## Formation energy, Young's modulus and lattice parameter a across crystals of space group Im-3m

Below are 9 crystals of space group Im-3m. The formation energy, Young's modulus and lattice parameter a in the table come from PBE calculations run in the unnamed plane-wave code.

| crystal | formation energy (eV/atom) | Young's modulus (GPa) | a (Å) |
|---|---|---|---|
| Y3Mg4Sc | −0.0757 | 55.96 | 7.51 |
| Y3ScHg4 | −0.4891 | 71.41 | 7.37 |
| YSc3Cu4 | −0.2534 | 98.08 | 6.64 |
| W3MoO12 | −2.0608 | 313.33 | 7.65 |
| In7Mo | 0.3285 | 26.69 | 7.30 |
| Sc4Al3Cu | −0.3974 | 105.87 | 6.73 |
| Li4MgHg3 | −0.3142 | 41.72 | 6.66 |
| AlGa3Co4 | −0.3404 | 201.20 | 5.75 |
| Al3FeCo4 | −0.4559 | 220.16 | 5.70 |

The Young's modulus ranges from 26.69 GPa for In7Mo up to 313.33 GPa for W3MoO12. There is a tendency for the Young's modulus to be lower where the formation energy is higher. AlGa3Co4 has a higher formation energy than Y3ScHg4 (−0.3404 eV/atom vs. −0.4891 eV/atom), yet the Young's modulus of AlGa3Co4 is higher: 201.20 GPa vs. 71.41 GPa.